Below you will find distance to the site's neighbours and change in volume per atom of 17 point defects in crystals that contain titanium. The numbers come from PBEsol calculations run in VASP 6.6.1.

| crystal | crystal structure | defect | mean distance to neighbours (Å) | change in volume (%) |
|---|---|---|---|---|
| Sr2TiMnO6 | Fm-3m | Ni-doped, cell of 40 atoms | 1.8877 | -0.416 |
| HfTiO4 | P2_1/m | Pd-doped, cell of 24 atoms | 1.9489 | 0.942 |
| NaLaTi2O6 | I-42m | 12.5% Nb | 1.9687 | 1.221 |
| TiMoC | I-4m2 | 10% N | 2.0588 | -0.505 |
| HfTiAl4O10 | Amm2 | 10% N | 2.0797 | 0.379 |
| TiNbPb2O6 | P4/mmm | F-doped, cell of 30 atoms | 2.1039 | 1.057 |
| Sr2ZrTiO6 | I4/m | 8.33% F | 2.1773 | 1.276 |
| TiSiC2 | R3m | 12.5% P | 2.2323 | 7.233 |
| Sc2Ti2O7 | C2/m | 25% Pb | 2.3014 | 4.010 |
| HfTiCN | R3m | Pb-doped, cell of 28 atoms | 2.3890 | 2.688 |
| TiPtSi | Pnma | 12.5% As | 2.6109 | 0.753 |
| Ti2TaSiC2 | P3m1 | 25% Ga | 2.7853 | 0.956 |
| Ti4Sb3 | I-43d | Sn-doped, cell of 28 atoms | 2.8211 | 0.001 |
| TiAl10Mo | P312 | Hg-doped, cell of 36 atoms | 2.8638 | 1.341 |
| Ti3Au | Pm-3n | In-doped, cell of 32 atoms | 2.8742 | 0.963 |
| BaSrTiNbO6 | F-43m | K-doped, cell of 40 atoms | 2.8752 | -0.224 |
| Ti2CuAu | P4mm | 6.25% Zr | 2.9319 | 1.316 |

We could not find any clear link between change in volume per atom and distance to the site's neighbours in these results. Although Pd-doped HfTiO4 and Ti2TaSiC2 with 25% Ga nearly match in change in volume per atom, at 0.942 % and 0.956 %, they are well apart in distance to the site's neighbours, at 1.9489 Å and 2.7853 Å.